Single layers: band gap and mean nearest-neighbour distance

I ran r2SCAN+D4 calculations in the unnamed plane-wave code on 10 single layers to get their band gap and mean nearest-neighbour distance. The table gives the results.

<table>
<tr><th>crystal</th><th>band gap (eV)</th><th>mean nearest-neighbour distance (Å)</th></tr>
<tr><td>BN</td><td>5.2</td><td>1.4428</td></tr>
<tr><td>AlN</td><td>3.5</td><td>1.7911</td></tr>
<tr><td>GaN</td><td>2.8</td><td>1.8349</td></tr>
<tr><td>Ga4TeSeS2</td><td>2.0</td><td>2.3919</td></tr>
<tr><td>Al6TeSe3S2</td><td>2.3</td><td>2.4116</td></tr>
<tr><td>Al5InTeSe3S2</td><td>2.1</td><td>2.4215</td></tr>
<tr><td>In4TeSeS2</td><td>1.8</td><td>2.5838</td></tr>
<tr><td>In6TeSe3S2</td><td>2.0</td><td>2.6146</td></tr>
<tr><td>Bi5SbSe9</td><td>1.0</td><td>2.8653</td></tr>
<tr><td>Bi5SbTe3Se6</td><td>0.9</td><td>2.9006</td></tr>
</table>

The largest band gap here belongs to BN, at 5.2 eV. At the other end is Bi5SbTe3Se6, with 0.9 eV. On the whole, the mean nearest-neighbour distance is smaller where the band gap is larger.

An exception I find is Al5InTeSe3S2, whose band gap (2.1 eV) is larger than that of Ga4TeSeS2 (2.0 eV) while its mean nearest-neighbour distance (2.4215 Å) is larger than that of Ga4TeSeS2 (2.3919 Å). I get a mean band gap of 1.7 eV for the 7 crystals that contain selenium and 3.8 eV for the remaining ones.